Computed electron affinity, band gap and ionisation energy for films with (100) faces that contain germanium

I calculated the electron affinity, band gap and ionisation energy of 14 films with (100) faces that contain germanium with PBE in GPAW and list the results in the table below.

```
crystal         crystal structure              film  electron affinity (eV)  band gap (eV)  ionisation energy (eV)
Si3Ge(100)                 Pmn2_1   5.9 Å, H-capped                    3.06            2.1                    5.18
SiGe(100)                    Pmna   6.0 Å, H-capped                    3.32            1.4                    4.76
Mg6SiGeSn(100)               Imm2             9.2 Å                    3.38            0.4                    3.78
Si4GeSn(100)                 Imm2   8.1 Å, H-capped                    3.56            0.9                    4.49
GeTe(100)                    Pnma            12.0 Å                    3.57            0.7                    4.28
SiGeN2O(100)                 P2_1            19.3 Å                    3.93            2.9                    6.79
GeSn(100)                    Pmm2  11.0 Å, H-capped                    4.16            0.3                    4.46
Cu2GeSe3(100)                Imm2             4.0 Å                    4.18            0.6                    4.80
Ge4Se5S3(100)                  C2            15.3 Å                    4.35            1.4                    5.75
Si3GeC2(100)                 Imm2             6.5 Å                    4.71            0.4                    5.07
Si3GeO8(100)                 Cmmm             9.1 Å                    4.85            2.9                    7.74
SrCdGeTe4(100)              P-42m            21.0 Å                    5.07            0.3                    5.35
Si2GeN4(100)               P2_1/m            13.5 Å                    5.85            1.0                    6.82
GeO2(100)                  rutile             9.0 Å                    6.40            1.9                    8.33
```

In general, the ionisation energy is higher where the electron affinity is larger, although the trend is not strict. An exception is found for GeSn(100) and Si3Ge(100): the electron affinity of GeSn(100) is larger (4.16 eV against 3.06 eV), yet its ionisation energy is lower (4.46 eV against 5.18 eV). I find a mean electron affinity of 5.06 eV for the 3 crystals that contain oxygen, and of 4.11 eV for all others. I find the largest electron affinity for GeO2(100) and the smallest for Si3Ge(100), at 6.40 eV and 3.06 eV respectively.